Using SIESTA 5.4.2 with LDA, we obtained the density and volume per atom of 11 crystals that contain tellurium, listed in the table below. Unlike the other columns, the mean atomic mass comes from the formula and not from the calculations.

```
crystal       structure  density (g/cm³)  mean atomic mass (u)  volume per atom (Å³)
Li2GeTe3           Imm2              4.5                    78                28.741
In4GeSb2Te        I-42m              5.7                   113                32.682
In2TeSe            P3m1              5.8                   109                31.101
LiSbTe2            Pmma              5.9                    96                27.241
ZrTi3Te3Se5        P3m1              6.1                    84                23.138
GeSnTe2          Pmn2_1              6.6                   112                28.295
CuTe             P6_3mc              6.6                    96                24.116
Cd2Hg2TeSeS2       Amm2              6.8                   112                27.337
MoTeS            P6_3mc              7.0                    85                20.084
TiPtTe4            P2/m              8.2                   126                25.480
FeTe2              Pnnm              8.4                   104                20.489
```

The density is highest for FeTe2 at 8.4 g/cm³ and lowest for Li2GeTe3 at 4.5 g/cm³. In most pairs of crystals, the one with the higher density has the smaller volume per atom. Compare Cd2Hg2TeSeS2 and ZrTi3Te3Se5: the density is 6.8 g/cm³ for Cd2Hg2TeSeS2 and 6.1 g/cm³ for ZrTi3Te3Se5, while the volume per atom is 27.337 Å³ and 23.138 Å³. Against the tendency, the volume per atom of Cd2Hg2TeSeS2 is larger. Despite the larger volume per atom, the density of Cd2Hg2TeSeS2 exceeds that of ZrTi3Te3Se5, because the mean atomic mass of Cd2Hg2TeSeS2 is 112 u while that of ZrTi3Te3Se5 is 84 u. Averaged over the 3 crystals that contain germanium, the density is 5.6 g/cm³. The remaining crystals average 6.8 g/cm³.